For 6 crystals of space group P-3m1 that contain sulfur, the formation energy, density of states near the Fermi level and lattice parameter a were calculated with r2SCAN+rVV10, using the unnamed code, and are collected in the table below. Unlike the other columns, the mean atomic mass comes from the formula alone and was not calculated.

```
crystal,formation energy (eV/atom),DOS within 0.2 eV of the Fermi level (states/eV per atom),a (Å),mean atomic mass (u)
Nb2SnS6,-1.006,0.472,3.4793,55
NbSnS4,-0.893,0.374,3.5287,57
CrGa2S4,-0.886,0.520,3.6664,46
Ga2CoS4,-0.767,0.243,3.5824,47
Ga2CuS4,-0.681,0.371,3.6068,47
In2Ge2S5,-0.544,0.176,3.7326,59
```

With 0.520 states/eV per atom, the density of states near the Fermi level of CrGa2S4 is the highest in the table. The density of states near the Fermi level of In2Ge2S5, 0.176 states/eV per atom, is the lowest. The formation energy mostly runs against the density of states near the Fermi level: crystals with a higher density of states near the Fermi level generally show a lower formation energy. The trend does not hold for CrGa2S4 and Nb2SnS6. Although CrGa2S4 has the higher density of states near the Fermi level, 0.520 states/eV per atom compared with 0.472 states/eV per atom, its formation energy of -0.886 eV/atom is higher than that of Nb2SnS6, -1.006 eV/atom.